## Table of lattice parameter a, density and band gap: crystals of space group P4/mmm that contain fluorine

Calculated with PBE+D3(BJ) in CP2K, the lattice parameter a, density and band gap of 9 crystals of space group P4/mmm that contain fluorine are collected in the table below.

```
crystal   a (Å)  density (g/cm³)  band gap (eV)
Na2ClF   3.7230             2.30           5.23
CuGePF   3.6330             5.26           0.00
CuPbPF   4.0606             7.04           0.00
Cu2ClF   3.5251             5.37           0.00
K2ClF    4.2029             2.10           5.10
CuSnPF   3.9216             5.55           0.00
BaSrF4   4.2777             4.48           6.46
Li2ClF   3.3170             2.25           6.79
Rb2ClF   4.4480             3.00           4.67
```

The lattice parameter a and the band gap vary here without an evident connection. In the series CuGePF 3.6330 Å, CuSnPF 3.9216 Å, CuPbPF 4.0606 Å, one element moves down a group, and the lattice parameter a rises at each step.